Table of nitrogen vacancies with their maximum shift of a host atom, defect formation energy and outward shift of the neighbours

Each row of the table belongs to one of 8 nitrogen vacancies and shows its maximum shift of a host atom, defect formation energy and outward shift of the neighbours, as UPET calculates them with PET-OMat-S.

| crystal | crystal structure | defect | max. shift of a host atom (Å) | defect formation energy (eV) | mean outward shift of neighbours (Å) |
|---|---|---|---|---|---|
| In3SbPN | P3m1 | N vacancy, cell of 23 atoms | 1.3 | -1.03 | -0.140 |
| TaNbVN3 | P3m1 | N vacancy (next to 3 Nb and 3 Ta), cell of 23 atoms | 0.0 | 3.78 | 0.004 |
| ScAlN2 | P4/mmm | N vacancy (next to 2 Al and 4 Sc), cell of 31 atoms | 0.1 | 3.52 | 0.035 |
| Al2GaN3 | R3 | N vacancy (site 1 of 4), cell of 47 atoms | 0.0 | 4.59 | 0.011 |
| B2PN | P3m1 | N vacancy, cell of 35 atoms | 1.8 | 2.64 | -0.399 |
| GaIn3N4 | Pm | N vacancy (site 3 of 8), cell of 31 atoms | 0.3 | 1.82 | 0.048 |
| Si3Ge3N8 | P-6 | N vacancy (next to 1 Ge and 2 Si), cell of 27 atoms | 0.2 | 3.94 | -0.046 |
| YSc2N3 | P-3m1 | N vacancy (next to 6 Sc), cell of 23 atoms | 0.1 | 3.40 | 0.082 |

As a rule, the maximum shift of a host atom is smaller where the defect formation energy is higher. The N vacancy in Si3Ge3N8 runs against this tendency: its defect formation energy is higher than that of the N vacancy in ScAlN2 (3.94 eV against 3.52 eV), yet its maximum shift of a host atom is larger (0.2 Å against 0.1 Å). The calculations treat the defects as neutral and take the pure elements as the source and sink of exchanged atoms.